We calculated the surface energy, electron affinity and mean nearest-neighbour distance of 12 films with (10-10) faces with PBE in the unnamed code. The results are collected in the table.

| crystal | crystal structure | film | surface energy (J/m²) | electron affinity (eV) | mean nearest-neighbour distance (Å) |
|---|---|---|---|---|---|
| Na3LiI4(10-10) | R-3m | 3.9 Å | 0.2 | 2.628 | 2.8696 |
| Al5InN6(10-10) | P31m | 9.6 Å | 2.1 | 3.652 | 1.8752 |
| Al6As5P(10-10) | P31m | 18.1 Å | 0.7 | 3.830 | 2.4309 |
| AlGa5N6(10-10) | P31m | 14.4 Å | 1.6 | 3.961 | 1.9145 |
| Al3In3Sb2AsP3(10-10) | P31m | 12.6 Å | 0.2 | 3.972 | 2.5059 |
| AlGa2In3As3P3(10-10) | P31m | 18.5 Å | 0.3 | 4.071 | 2.4745 |
| Zn3Cd3TeSe3S2(10-10) | P31m | 12.6 Å | 0.2 | 4.166 | 2.4488 |
| ZnS(10-10) | P6_3mc | 11.1 Å | 0.7 | 4.201 | 2.2670 |
| CdTe(10-10) | wurtzite | 16.1 Å | 0.2 | 4.222 | 2.8257 |
| GaAs(10-10) | wurtzite | 17.5 Å | 0.5 | 4.252 | 2.4635 |
| MgZn3Cd2O6(10-10) | P31m | 5.1 Å | 0.8 | 4.329 | 1.9592 |
| AlInCu2O4(10-10) | P-3m1 | 8.1 Å | 0.5 | 4.510 | 1.8984 |

The mean nearest-neighbour distance ranges from 1.8752 Å for Al5InN6(10-10) to 2.8696 Å for Na3LiI4(10-10). The mean nearest-neighbour distance and the surface energy tend to run in opposite directions: a larger mean nearest-neighbour distance usually comes with a lower surface energy. The tendency fails for Al6As5P(10-10) and AlInCu2O4(10-10). Although Al6As5P(10-10) has the larger mean nearest-neighbour distance, 2.4309 Å against 1.8984 Å, its surface energy of 0.7 J/m² is higher than the 0.5 J/m² of AlInCu2O4(10-10). The mean nearest-neighbour distance hardly distinguishes Al5InN6(10-10) from AlInCu2O4(10-10), at 1.8752 Å and 1.8984 Å. The surface energy, at 2.1 J/m² and 0.5 J/m², does.